## Computed lattice parameters a of crystals of the CsCl type

We calculate the lattice parameters a of 12 crystals of the CsCl type with PET-OMAD-S in UPET 0.3.1 and collect the values in the table below. The mean atomic mass is not a result of the calculations but follows from the formula.

| crystal | mean atomic mass (u) | a (Å) |
|---|---|---|
| VMn | 52.94 | 2.836 |
| TiRh | 75.39 | 3.067 |
| BeNi | 33.85 | 2.585 |
| PbBi | 208.09 | 3.919 |
| CsBr | 106.41 | 4.238 |
| BiSb | 165.37 | 3.826 |
| SnSe | 98.84 | 3.605 |
| LiBr | 43.42 | 3.465 |
| LiCl | 21.20 | 3.230 |
| TiSe | 63.42 | 3.162 |
| CdO | 64.20 | 2.886 |
| MgZr | 57.76 | 3.482 |

The table shows a tendency for the lattice parameter a to increase with the mean atomic mass. CdO breaks the pattern relative to LiBr. Its mean atomic mass is higher (64.20 u against 43.42 u), and still its lattice parameter a is smaller (2.886 Å against 3.465 Å). The lattice parameter a peaks at 4.238 Å for CsBr and bottoms out at 2.585 Å for BeNi.